## Comparison of formation energy, maximum zone-centre phonon frequency without LO shift, minimum optical phonon frequency and band gap across crystals of space group R3m that contain sulfur

The table below lists the formation energy, maximum zone-centre phonon frequency without LO shift, minimum optical phonon frequency and band gap of 7 crystals of space group R3m that contain sulfur, as calculated with PBEsol in Quantum ESPRESSO 7.5.

```
crystal    formation energy (eV/atom)  max. phonon at Γ, no LO shift (cm⁻¹)  min. optical phonon at Γ (cm⁻¹)  band gap (eV)
ZnSiCS                         -0.194                                   677                           120.00           0.82
In2CS                           0.245                                   531                            65.92           0.00
ZnAlSbS                        -0.400                                   408                            53.85           0.00
ScInS2                         -1.347                                   314                            47.79           0.00
MgCd3Se3S                      -0.732                                   301                            28.40           0.81
Li3SbTe3S                      -0.503                                   398                            27.66           0.24
Li3VTe3S                       -0.683                                   489                            19.83           0.70
```

If the crystals are sorted by maximum zone-centre phonon frequency without LO shift, the values of band gap show no recognisable trend.